Calculated volume per atom and density for crystals of two elements

We calculated the volume per atom and density for 6 crystals of two elements, using r2SCANh in VASP 6.6.1, and collected the results in the table that follows.

```
crystal	structure	volume per atom (Å³)	density (g/cm³)
KCl	zinc blende	43.14	1.435
KBr	rock salt	35.94	2.749
KI	rock salt	44.53	3.095
CdSe	zinc blende	28.94	5.490
GaSb	zinc blende	28.62	5.554
WSe2	P6_3/mmc	20.66	9.156
```

- KI comes out with the largest volume per atom in the table, 44.53 Å³, while WSe2 has the smallest, 20.66 Å³.
- Looking across the table, a larger volume per atom tends to come with a lower density.
- An exception is KI: its volume per atom is larger than that of KCl (44.53 Å³ against 43.14 Å³), yet its density is higher (3.095 g/cm³ against 1.435 g/cm³).
- What makes KI denser than KCl, despite the extra volume per atom, is the average mass of its atoms, which is 83 u as opposed to 37 u.
- The mean volume per atom is 41.20 Å³ for the 3 crystals that contain potassium and 26.07 Å³ for all the rest.